## Crystals of three elements: refractive index at 193 nm, extinction coefficient at 193 nm and refractive index at 589 nm

This table lists refractive index at 193 nm, extinction coefficient at 193 nm and refractive index at 589 nm for 10 crystals of three elements. All values were calculated with r2SCAN (shifted to the evGW0@r2SCAN gap) in VASP 6.6.1.

| crystal | structure | refractive index at 193 nm | extinction coefficient at 193 nm | refractive index at 589 nm |
|---|---|---|---|---|
| Ge2PN3 | P2_1 | 2.46 | 1.762 | 3.22 |
| W3MoO12 | I4mm | 1.18 | 1.411 | 2.83 |
| Si2PN3 | P2_1 | 3.02 | 1.328 | 2.63 |
| PbTiO3 | cubic perovskite | 2.51 | 1.374 | 2.60 |
| HfPbO3 | cubic perovskite | 2.68 | 1.558 | 2.50 |
| VTlF8 | Amm2 | 2.31 | 0.263 | 1.66 |
| NbTlF8 | Amm2 | 1.87 | 0.133 | 1.60 |
| TaTlF8 | Amm2 | 1.80 | 0.133 | 1.58 |
| TlSbF8 | Amm2 | 1.67 | 0.142 | 1.51 |
| NaCdF3 | cubic perovskite | 1.41 | 0.000 | 1.33 |

The refractive index at 589 nm ranges from 1.33 for NaCdF3 to 3.22 for Ge2PN3. Crystals with a higher refractive index at 589 nm mostly have a higher extinction coefficient at 193 nm as well. Si2PN3 and HfPbO3 run against this tendency. The refractive index at 589 nm of Si2PN3 is higher, at 2.63 against 2.50. Yet its extinction coefficient at 193 nm is lower, at 1.328 against 1.558.